### Crystals that contain tin: effective hole mass, elastic constant C12 and transverse speed of sound

The table lists the effective hole mass, elastic constant C12 and transverse speed of sound of 11 crystals that contain tin, calculated with PBEsol in VASP.

| crystal | structure | hole mass (mₑ) | C12 (GPa) | transverse speed of sound (km/s) |
|---|---|---|---|---|
| SnSiO4 | P-42_1m | 1.49 | 168.7 | 4.683 |
| SnC7 | P-43m | 0.37 | 162.4 | 6.242 |
| TaIrSn | half-Heusler | 0.69 | 151.6 | 2.404 |
| Si7SnC8 | F-43m | 0.66 | 132.2 | 6.479 |
| Si3SnC4 | P-43m | 0.60 | 128.7 | 5.726 |
| Zr4Zn3SnO12 | Im-3 | 4.79 | 123.8 | 3.594 |
| TiPdSn | half-Heusler | 0.92 | 106.1 | 2.589 |
| Be2SiSnP4 | I-4 | 0.26 | 58.2 | 4.191 |
| SnPb4Te5 | I4/mmm | 0.10 | 50.5 | 1.871 |
| CsSnF3 | cubic perovskite | 0.20 | 26.5 | 1.906 |
| KSnF3 | cubic perovskite | 0.21 | 21.9 | 1.997 |

Of all entries, SnSiO4 has the highest elastic constant C12 and KSnF3 the lowest: 168.7 GPa and 21.9 GPa. Elastic constant C12 and transverse speed of sound mostly rise together: a higher elastic constant C12 usually means a higher transverse speed of sound. This does not hold for SnSiO4 and Si7SnC8. The elastic constant C12 of SnSiO4, 168.7 GPa, exceeds the 132.2 GPa of Si7SnC8, but the transverse speed of sound of SnSiO4 is lower: 4.683 km/s against 6.479 km/s. A further counterexample is TaIrSn compared with Be2SiSnP4. Its elastic constant C12 is higher (151.6 GPa against 58.2 GPa), and its transverse speed of sound is nevertheless lower (2.404 km/s against 4.191 km/s). For the 3 crystals that contain carbon, the elastic constant C12 averages 141.1 GPa. For the remaining crystals it averages 88.4 GPa.